The distance to the site's neighbours and maximum gap near the Fermi level of point defects in crystals that contain chlorine

What follows is a table of 12 point defects in crystals that contain chlorine. For each, the distance to the site's neighbours and maximum gap near the Fermi level come from calculations with PBEsol, carried out in GPAW 26.7.0.

```
crystal,crystal structure,defect,mean distance to neighbours (Å),max. gap near the Fermi level (eV)
BaSrCl4,P4/mmm,25% Cs,3.319,5.0
RbCl,Cmmm,"6.25% Ba, −1.2% biaxial strain in the (110) plane",3.246,4.9
LiCl,R-3m,"Pb-doped, +1% biaxial strain in the (111) plane, cell of 32 atoms",2.888,3.8
CsCl,rock salt,"S-doped, cell of 32 atoms",3.474,3.7
Rb2ICl,P4/mmm,"S-doped, cell of 32 atoms",3.502,3.0
CaCl2,Pnnm,"Bi-doped, cell of 24 atoms",2.909,2.8
Ca3PCl3,Pm-3m,"Se-doped, cell of 28 atoms",2.889,1.9
ZrHfN2Cl2,–,"In-doped, sheet, cell of 24 atoms",2.308,1.6
Ca2AsCl,P3m1,"Ag-doped, +1.5% biaxial strain in the (0001) plane, cell of 36 atoms",2.853,1.6
Li5PS4Cl2,Amm2,25% Bi,2.571,0.9
Cs2ReCl6,Fm-3m,"Ga-doped, cell of 36 atoms",2.390,0.8
CuCl,zinc blende,"S-doped, cell of 32 atoms",2.155,0.6
```

The largest maximum gap near the Fermi level belongs to BaSrCl4 with 25% Cs (5.0 eV), while S-doped CuCl has the smallest (0.6 eV). Crystals with a larger distance to the site's neighbours tend to have a larger maximum gap near the Fermi level as well. The tendency does not hold everywhere. Compared with RbCl with 6.25% Ba, S-doped Rb2ICl has a larger distance to the site's neighbours (3.502 Å against 3.246 Å) but a smaller maximum gap near the Fermi level (3.0 eV against 4.9 eV). Compare Pb-doped LiCl and Se-doped Ca3PCl3. Their distance to the site's neighbours hardly differs, at 2.888 Å and 2.889 Å, while their maximum gap near the Fermi level is clearly apart, at 3.8 eV and 1.9 eV.